**Lattice parameter b, lattice parameter a and formation energy of crystals of space group Amm2 that contain tellurium**

Listed are 8 crystals of space group Amm2 that contain tellurium and their lattice parameter b, lattice parameter a and formation energy. The calculations used AM05 and were carried out in SIESTA. The mean atomic mass is given for reference. It is derived from the formula, not computed.

| crystal | b (Å) | mean atomic mass (u) | a (Å) | formation energy (eV/atom) |
|---|---|---|---|---|
| ZnCd3TeSe3 | 8.57 | 95.9 | 4.31 | -0.47 |
| ZnCd3Te2Se2 | 8.80 | 102.0 | 4.35 | -0.39 |
| ZnSnPb6Te5Se3 | 8.87 | 143.9 | 4.43 | -0.40 |
| Zn2Pb6Te5Se3 | 8.90 | 140.6 | 4.39 | -0.34 |
| ZnCd3Te3Se | 8.90 | 108.0 | 4.44 | -0.34 |
| Sn2Pb6Te5Se3 | 8.96 | 147.2 | 4.48 | -0.44 |
| ZnCd3Te4 | 9.04 | 114.1 | 4.51 | -0.28 |
| Cd3PbTe4 | 9.72 | 131.9 | 4.68 | -0.26 |

Cd3PbTe4 has the largest lattice parameter a in the table, 4.68 Å. The smallest lattice parameter a belongs to ZnCd3TeSe3, at 4.31 Å. As a rule here, the lattice parameter b is larger in crystals whose lattice parameter a is larger. Not every crystal fits. ZnSnPb6Te5Se3 has the larger lattice parameter a (4.43 Å, against 4.39 Å for Zn2Pb6Te5Se3) but the smaller lattice parameter b (8.87 Å, against 8.90 Å).